The maximum atomic spin moment and substitution energy of point defects in crystals that contain tin, calculated

Calculated values of maximum atomic spin moment and substitution energy follow for 8 point defects in crystals that contain tin. Method: PBEsol. Program: unnamed code.

| crystal | crystal structure | defect | max. spin moment of an atom (μB) | substitution energy (eV) |
|---|---|---|---|---|
| HfCo2Sn | Heusler | Fe-doped, cell of 32 atoms | 1.19 | 0.2 |
| SiGeSn2O8 | P2 | In-doped, cell of 48 atoms | 0.09 | 3.1 |
| MgScGaSnN4 | Pm | C-doped, +3.6% biaxial strain in the (100) plane, cell of 32 atoms | 0.39 | 3.7 |
| Cu3AuSn4 | P-3m1 | Mn-doped, cell of 32 atoms | 2.75 | 0.6 |
| Ca2SnO4 | Pbam | Ga-doped, cell of 56 atoms | 0.10 | 2.2 |
| GeSnSeS3 | P1 | As-doped, cell of 36 atoms | 0.27 | 1.4 |
| AuSn | NiAs type | Fe-doped, cell of 32 atoms | 2.08 | 0.9 |
| Sr2SnO4 | Cmce | Bi-doped, cell of 28 atoms | 0.18 | 3.0 |

C-doped MgScGaSnN4 has the highest substitution energy in the table, at 3.7 eV, and Fe-doped HfCo2Sn the lowest, at 0.2 eV. Crystals with a larger maximum atomic spin moment mostly have a lower substitution energy. One exception: C-doped MgScGaSnN4 has a larger maximum atomic spin moment than Ga-doped Ca2SnO4, 0.39 μB against 0.10 μB, but a higher substitution energy, 3.7 eV against 2.2 eV.

The energies refer to neutral defects and to exchange of atoms with the pure elements.